# Calculated density, width of the top valence band and volume per atom for crystals that contain selenium

For this part of the report we calculated the density, width of the top valence band and volume per atom of 6 crystals that contain selenium using LDA in the unnamed code, and the results are collected in the table. Unlike the other columns, the mean atomic mass is taken from the formula and not from the calculations.

| crystal | structure | mean atomic mass (u) | density (g/cm³) | top valence band width (eV) | volume per atom (Å³) |
|---|---|---|---|---|---|
| ZnSe | zinc blende | 72.18 | 5.55 | 2.96 | 21.57 |
| BeSe | zinc blende | 43.99 | 4.45 | 3.50 | 16.40 |
| MgSe | rock salt | 51.64 | 4.38 | 2.68 | 19.59 |
| CdSe | zinc blende | 95.69 | 5.86 | 2.41 | 27.10 |
| CdSe | wurtzite | 95.69 | 5.86 | 1.88 | 27.11 |
| GaCuSe2 | chalcopyrite | 72.80 | 5.82 | 1.11 | 20.79 |

When we compare the mean atomic mass with the width of the top valence band, we see that a higher mean atomic mass usually comes with a smaller width of the top valence band. This does not hold for CdSe (zinc blende) and GaCuSe2, though: the mean atomic mass of CdSe (zinc blende) is higher (95.69 u compared with 72.80 u), yet its width of the top valence band is larger than that of GaCuSe2 (2.41 eV compared with 1.11 eV).

The width of the top valence band ranges from 1.11 eV for GaCuSe2 up to 3.50 eV for BeSe. ZnSe and GaCuSe2 have nearly the same mean atomic mass (72.18 u and 72.80 u), but their widths of the top valence band are clearly different (2.96 eV and 1.11 eV).